Crystals of the CsCl type: Young's modulus and elastic constant C44

The table lists the Young's modulus and elastic constant C44 of 13 crystals of the CsCl type, calculated with PBE in GPAW.

| crystal | Young's modulus (GPa) | C44 (GPa) |
|---|---|---|
| RbCl | 22.4 | 5.3 |
| NaPb | 22.6 | 19.5 |
| LiMg | 41.9 | 28.6 |
| ZnAu | 56.7 | 46.1 |
| LaZn | 65.9 | 35.2 |
| CdCu | 72.2 | 57.4 |
| InPd | 77.4 | 44.5 |
| ScCu | 104.7 | 48.4 |
| CuPd | 121.4 | 89.5 |
| CuRu | 171.2 | 168.4 |
| MnRh | 221.5 | 108.0 |
| GaRu | 239.1 | 109.4 |
| WMo | 353.0 | 124.2 |

Crystals with a higher Young's modulus mostly have a higher elastic constant C44 as well. One exception is GaRu compared with CuRu: a higher Young's modulus (239.1 GPa against 171.2 GPa), but a lower elastic constant C44 (109.4 GPa against 168.4 GPa). The highest Young's modulus belongs to WMo at 353.0 GPa, the lowest Young's modulus to RbCl at 22.4 GPa.